**Formation energy and density of states near the Fermi level for a set of crystals that contain ruthenium: calculated values**

For 17 crystals that contain ruthenium, the formation energy and density of states near the Fermi level were calculated with PBEsol using GPAW. The results are collected in the following table. The mean atomic mass listed in the table is not a result of the calculations but follows directly from the chemical formula. It should be borne in mind that these calculations do not show whether every crystal listed can be made. Some are known only as hypothetical structures.

```
crystal      structure  formation energy (eV/atom)  mean atomic mass (u)  DOS within 0.2 eV of the Fermi level (states/eV per atom)
CoRu7             Cmmm                       0.531                    96                                                        1.5
Co2NiRu3          Cmmm                       0.159                    80                                                        1.3
NiRu2             C2/m                       0.085                    87                                                        1.2
RhRu2             Cmcm                      -0.007                   102                                                        0.8
Ru3W          P6_3/mmc                      -0.063                   122                                                        1.0
LiIn2Ru        Heusler                      -0.172                    84                                                        0.5
TaNbCo3Ru3       P-4m2                      -0.189                    94                                                        1.1
MgZrZnRu         F-43m                      -0.204                    70                                                        0.7
PtIr3Ru2Si3       Amm2                      -0.344                   118                                                        0.8
CoPdRuSi6         Imm2                      -0.430                    48                                                        0.2
Lu4Ag2AuRu        R-3m                      -0.497                   152                                                        0.5
Ru2NClF2          Pmmm                      -0.590                    48                                                        0.5
RuBiO3             R3c                      -0.994                    72                                                        0.6
Sr2RuPbO6       P4/mmm                      -1.713                    58                                                        0.3
SrCaRu2O6       P4/mmm                      -1.805                    43                                                        0.6
TaRuO4            Cmmm                      -1.940                    58                                                        0.7
TiV2RuO6            R3                      -2.136                    35                                                        0.5
```

The density of states near the Fermi level ranges from 0.2 states/eV per atom for CoPdRuSi6 to 1.5 states/eV per atom for CoRu7. A higher density of states near the Fermi level mostly goes together with a higher formation energy in this table. The tendency does not hold for TaRuO4 and CoPdRuSi6: with 0.7 states/eV per atom the density of states near the Fermi level of TaRuO4 is higher than the 0.2 states/eV per atom of CoPdRuSi6, while the formation energy of TaRuO4, -1.940 eV/atom, is lower than that of CoPdRuSi6, -0.430 eV/atom.